Films that contain phosphorus: electron affinity, ionisation energy and band gap

Calculated with PBE in Quantum ESPRESSO 7.5: electron affinity, ionisation energy and band gap of 9 films that contain phosphorus.

```
crystal,crystal structure,film,electron affinity (eV),ionisation energy (eV),band gap (eV)
Al2GaB3P3N3(10-10),P31m,9.6 Å,3.5,5.096,1.57
Al5As2P3(100),Imm2,4.0 Å,3.7,5.864,2.16
GaP(11-20),–,"8 Å, P at the surface",3.8,5.551,1.75
Al2PN(11-20),P3m1,10.5 Å,4.0,5.022,0.98
GaIn4As3P2(100),Imm2,8.5 Å,4.1,4.981,0.89
Al2GaAs2P(100),Imm2,8.0 Å,4.1,5.369,1.23
Al4GaP5(11-20),R3m,7.8 Å,4.3,5.691,1.39
In2AsP(10-10),–,"8 Å, P at the surface",4.3,5.279,0.97
Cd2Si2As3P(11-20),–,"8 Å, P at the surface",4.6,4.983,0.40
```

Mostly, the band gap is smaller in crystals whose electron affinity is larger. Al4GaP5(11-20) and Al2PN(11-20) go against this. Al4GaP5(11-20) has the larger electron affinity (4.3 eV against 4.0 eV), yet its band gap is larger: 1.39 eV against 0.98 eV.